## Crystals of space group R-3: volume per atom, lattice parameter c, band gap and density

Here we look at 6 crystals of space group R-3. Their volume per atom, lattice parameter c, band gap and density were calculated with SOGGA, using VASP, and are collected in the table.

| crystal | volume per atom (Å³) | c (Å) | band gap (eV) | density (g/cm³) |
|---|---|---|---|---|
| SrTiO3 | 13.0 | 15.689 | 3.71 | 4.697 |
| Sr2ScBiO6 | 13.7 | 14.023 | 2.21 | 6.365 |
| Ba2ScBiO6 | 14.5 | 14.404 | 1.96 | 7.172 |
| BaTiO3 | 13.9 | 16.594 | 3.54 | 5.561 |
| MgTiO3 | 10.2 | 13.827 | 3.61 | 3.929 |
| TeSeO6 | 10.5 | 12.685 | 1.05 | 5.957 |

The largest volume per atom in the table is that of Ba2ScBiO6, at 14.5 Å³. At the other end stands MgTiO3, with 10.2 Å³. As a rule, the density and the volume per atom rise together here, although the rule need not hold for every pair. A case that runs against it is Sr2ScBiO6, whose density of 6.365 g/cm³ exceeds the 5.561 g/cm³ of BaTiO3, while its volume per atom of 13.7 Å³ is smaller than the value for BaTiO3, 13.9 Å³. Density is the mean atomic mass divided by the volume per atom. With the mass in u and the volume in Å³, multiplying by 1.6605 gives the density in g/cm³.